### Formation energy and volume per atom of crystals that contain lithium

For 11 crystals that contain lithium I computed formation energy and volume per atom at the PBEsol level in SIESTA. The table gives the values. I did not calculate the mean atomic mass. It is taken from the formula of each crystal.

| crystal | structure | formation energy (eV/atom) | mean atomic mass (u) | volume per atom (Å³) |
|---|---|---|---|---|
| LiPbBi | half-Heusler | -0.121 | 141.04 | 32.79 |
| LiIn | CsCl type | -0.310 | 60.88 | 18.71 |
| Li4InAuSn2 | R-3m | -0.405 | 72.12 | 17.45 |
| K2LiAs | P6_3/mmc | -0.495 | 40.01 | 28.74 |
| Li2Zn4PdPt | R-3m | -0.544 | 72.11 | 13.26 |
| Li2TaNbSe6 | P4/m | -0.705 | 76.16 | 22.85 |
| Li5HfAs2N | P4/mmm | -0.858 | 41.89 | 14.73 |
| Li4SO3 | P3m1 | -1.329 | 13.48 | 10.03 |
| NaLi3AgBr2Cl3 | Imm2 | -1.559 | 41.78 | 20.24 |
| LiInO2 | Cmmm | -1.719 | 38.44 | 13.45 |
| Li4WO4 | I4/m | -1.995 | 30.62 | 10.47 |

The largest value of formation energy in this set, -0.121 eV/atom, is that of LiPbBi. The smallest, -1.995 eV/atom, is that of Li4WO4. In most cases I see a higher formation energy go along with a higher mean atomic mass.

This does not hold for Li2TaNbSe6 and LiIn. Although Li2TaNbSe6 has the higher mean atomic mass (76.16 u against 60.88 u), its formation energy of -0.705 eV/atom is lower than that of LiIn, -0.310 eV/atom. Among the entries, 3 crystals contain oxygen. Their mean formation energy comes to -1.681 eV/atom, while the remaining crystals give -0.625 eV/atom.